### Calculated mean nearest-neighbour distance, minimum direct gap and density of crystals of three elements

Here we compare 13 crystals of three elements by their mean nearest-neighbour distance, minimum direct gap and density. The values are not measured but calculated, with PBE0 in the unnamed code. The column for mean atomic mass is included for comparison. It is fixed by the formula rather than obtained from the calculations.

| crystal | structure | mean nearest-neighbour distance (Å) | minimum direct gap (eV) | density (g/cm³) | mean atomic mass (u) |
|---|---|---|---|---|---|
| Ga2In5As7 | R3m | 2.56 | 1.0 | 5.479 | 88.4 |
| ZnGeSb2 | I-42d | 2.65 | 1.1 | 5.547 | 95.4 |
| InCuSe2 | I-42d | 2.49 | 1.5 | 5.626 | 84.1 |
| GaCuSe2 | I-42d | 2.43 | 2.0 | 5.466 | 72.8 |
| Ga2In5P7 | R3m | 2.47 | 2.1 | 4.579 | 66.5 |
| Ga3AlAs4 | R3m | 2.46 | 2.1 | 4.860 | 67.0 |
| W2SO5 | P4mm | 1.86 | 2.6 | 5.210 | 60.0 |
| CuBSe2 | I-42d | 2.16 | 3.1 | 5.688 | 58.1 |
| AlGa3P4 | R3m | 2.36 | 3.3 | 3.665 | 45.0 |
| Ga3AlN4 | R3m | 1.92 | 4.2 | 5.453 | 36.5 |
| InSbF6 | R-3 | 2.03 | 5.7 | 4.056 | 43.8 |
| InAsF6 | R-3 | 1.90 | 6.1 | 3.747 | 38.0 |
| Ca2SiO4 | I4/mmm | 1.94 | 7.7 | 3.869 | 24.6 |

By and large, the density falls as the minimum direct gap rises in this table, so that a larger minimum direct gap usually means a lower density. Compare CuBSe2 with GaCuSe2. The minimum direct gap of CuBSe2 is 3.1 eV, that of GaCuSe2 2.0 eV, and yet the density of CuBSe2 (5.688 g/cm³) is higher than that of GaCuSe2 (5.466 g/cm³). A similar departure is seen with Ga3AlN4 and Ga2In5P7. The minimum direct gap of Ga3AlN4 is larger than that of Ga2In5P7, 4.2 eV against 2.1 eV, but its density, 5.453 g/cm³, is higher than that of Ga2In5P7, which is 4.579 g/cm³. If we separate the 3 crystals that contain selenium from the rest, we find a mean density of 5.593 g/cm³ for them and of 4.646 g/cm³ for the others. Looking down the column for density, we find the highest value for CuBSe2 (5.688 g/cm³) and the lowest for AlGa3P4 (3.665 g/cm³).